Calculated values of density of states near the Fermi level and Fermi velocity across crystals that contain selenium

Using Quantum ESPRESSO 7.5 at the PBEsol level, we calculated the density of states near the Fermi level and Fermi velocity of 13 crystals that contain selenium. The results are tabulated below. The mean atomic mass in the table is not a calculated result but follows directly from the chemical formula.

\begin{tabular}{lrrrr}
\hline
crystal & structure & DOS within 0.2 eV of the Fermi level (states/eV per atom) & mean Fermi velocity (×10⁵ m/s) & mean atomic mass (u) \\
\hline
MgCuSe2 & R3m & 0.59 & 3.6 & 61 \\
InAgSeS & R3m & 0.26 & 4.0 & 83 \\
GaInSe2 & P4/mmm & 0.39 & 8.4 & 86 \\
TaInSe2 & P-6m2 & 0.38 & 4.5 & 113 \\
ZnPbSeS & P4/mmm & 0.22 & 7.2 & 96 \\
NiSe & NiAs type & 0.63 & 4.2 & 69 \\
Hg2TeSe & R-3m & 0.57 & 6.7 & 152 \\
Ni2TeSe & P-6m2 & 0.62 & 4.4 & 81 \\
ZnPtTeSe & P4/mmm & 0.34 & 9.5 & 117 \\
V2TeSe & P-6m2 & 0.73 & 1.8 & 77 \\
BaHfSe2 & R3m & 0.89 & 2.0 & 118 \\
V2PSe & P-6m2 & 0.65 & 3.0 & 53 \\
NiTeSe & P3m1 & 0.48 & 5.5 & 88 \\
\hline
\end{tabular}

BaHfSe2 tops the table for density of states near the Fermi level with 0.89 states/eV per atom, while ZnPbSeS comes last with 0.22 states/eV per atom. Sorting the table by density of states near the Fermi level shows the Fermi velocity generally decreasing, with some exceptions. The tendency does not hold for Hg2TeSe and InAgSeS. The density of states near the Fermi level is 0.57 states/eV per atom for Hg2TeSe and 0.26 states/eV per atom for InAgSeS, while the Fermi velocity is 6.7 ×10⁵ m/s and 4.0 ×10⁵ m/s respectively, so the Fermi velocity of Hg2TeSe is higher. Averaged over the 3 crystals that contain indium, the density of states near the Fermi level is 0.34 states/eV per atom. The remaining crystals average 0.57 states/eV per atom.